We report the density, minimum optical phonon frequency and minimum direct gap of 12 crystals that contain silicon, calculated at the HISS level with the unnamed plane-wave code.

```
crystal               density (g/cm³)  min. optical phonon at Γ (cm⁻¹)  minimum direct gap (eV)
Mg2Si (antifluorite)            2.008                              267                    2.918
MgSiO3 (Cmcm)                   4.178                              211                    8.638
Ti2SiGeO8 (I-4m2)               4.566                              117                    5.347
Zr2SiGeO8 (I-4m2)               5.090                              137                    7.832
CdSiAs2 (I-42d)                 5.110                               59                    1.970
Sr2SiO4 (I4/mmm)                5.380                              153                    7.056
SiGeSn2O8 (I-4m2)               6.022                              108                    5.173
Zn2SiSnO6 (R3)                  6.463                              110                    5.481
HfZn2SiO6 (R3)                  7.316                               65                    6.560
Hf2SiGeO8 (I-4m2)               7.316                              141                    8.167
Cd2SiO4 (I4/mmm)                7.339                              103                    4.923
SiPb2O4 (I4/mmm)                9.242                             -109                    3.461
```

The highest density in the table belongs to SiPb2O4 (9.242 g/cm³), and the lowest to Mg2Si (2.008 g/cm³). A higher density is, for the most part, accompanied by a lower minimum optical phonon frequency. One exception is Hf2SiGeO8 relative to CdSiAs2. The density is 7.316 g/cm³ for Hf2SiGeO8 and 5.110 g/cm³ for CdSiAs2, but the minimum optical phonon frequency of Hf2SiGeO8, 141 cm⁻¹, is higher than the 59 cm⁻¹ of CdSiAs2. Along the series Ti2SiGeO8 4.566 g/cm³, Zr2SiGeO8 5.090 g/cm³, Hf2SiGeO8 7.316 g/cm³, in which a single element is replaced by the one below it in its group, the density increases at every step. In the table of phonon frequencies, a negative value represents an imaginary frequency. Its presence shows that the structure, as given, is not stable.